### Computed band gaps across crystals that contain tantalum

Calculations with WC in Quantum ESPRESSO give the band gaps of 8 crystals that contain tantalum, collected in the table below. The atoms sit where a prior relaxation with PBE placed them. Of all the numbers in the table, only the mean atomic mass is fixed by the formula instead of calculated.

```
crystal,structure,mean atomic mass (u),band gap (eV)
LaTaO4,Cmmm,63.98,2.33
YTaO4,Cmmm,55.64,2.66
LuTaO4,Cmmm,69.99,2.61
ScTaO4,Cmmm,48.32,2.53
ZrTa2N3,C2/m,82.52,0.00
Ta2SiGe2PbC2,P2,95.81,0.00
Ta2C,P-31m,124.64,0.00
TaNbP2,P3m1,83.95,0.00
```

By and large, the higher the mean atomic mass, the smaller the band gap. The tendency has exceptions, among them YTaO4 and ScTaO4. Although the mean atomic mass of YTaO4 is higher, at 55.64 u against 48.32 u, its band gap is larger: 2.66 eV against 2.53 eV. On average, the band gap comes to 2.53 eV for the 4 crystals that contain oxygen, and to 0.00 eV for the rest. The band gap follows no single direction along ScTaO4 2.53 eV, YTaO4 2.66 eV, LaTaO4 2.33 eV, even though just one element moves down its group.